This table gives band gaps for 10 crystals of space group P-6. None of these values are measured. They come from revPBE calculations carried out in GPAW. The crystal structures had been relaxed with PBEsol before these calculations. Keep in mind that the mean atomic mass is taken from the formula and is not an outcome of the calculations.

| crystal | mean atomic mass (u) | band gap (eV) |
|---|---|---|
| Ta2NbN3 | 82.8 | 0.00 |
| Ta2VN3 | 75.8 | 0.00 |
| Y3AgTeSeS3 | 75.3 | 1.78 |
| KY3TeSeS3 | 67.6 | 1.31 |
| NaY3TeSeS3 | 65.8 | 1.62 |
| LiY3TeSeS3 | 64.0 | 1.73 |
| Ge3Sn3P8 | 58.7 | 0.00 |
| Ti3Co3SiGe2 | 54.9 | 0.00 |
| Ge3Sn3P2N6 | 51.4 | 0.00 |
| Si3Ge3N8 | 29.6 | 3.33 |

The band gap and the mean atomic mass do not appear to be related in any clear way for these crystals.